Calculated minimum direct gap and effective electron mass of crystals of space group Cm

This table collects calculated minimum direct gap and effective electron mass for 11 crystals of space group Cm, obtained with revPBE as implemented in SIESTA 5.4.2. The crystal structures were relaxed with PBEsol before these calculations.

```
crystal        minimum direct gap (eV)  electron mass (mₑ)
Y2SiGeO7                           4.7                0.50
Sc2SiGeO7                          4.6                2.44
Al2SiGeO7                          3.7                0.45
Ga2SiGeO7                          3.2                0.33
ScAl4InN6                          3.1                0.32
In2SiGeO7                          2.6                0.30
Sc2AlN3                            2.3                0.59
ScGa4InN6                          1.8                0.18
AlGa4InN6                          1.7                0.17
Al2GaIn3As3P3                      1.3                0.09
Y2Sc2AlN5                          0.9                0.28
```

There is a tendency for the minimum direct gap to be larger where the effective electron mass is larger. This does not hold for Sc2AlN3 and Ga2SiGeO7. The effective electron mass of Sc2AlN3 is larger (0.59 mₑ against 0.33 mₑ), while its minimum direct gap is smaller (2.3 eV against 3.2 eV). For Al2SiGeO7 0.45 mₑ, Ga2SiGeO7 0.33 mₑ, In2SiGeO7 0.30 mₑ, which differ only in one element taken down a group, the effective electron mass drops at each step. At 2.44 mₑ, the effective electron mass of Sc2SiGeO7 is the largest in the table, while Al2GaIn3As3P3 has the smallest, 0.09 mₑ.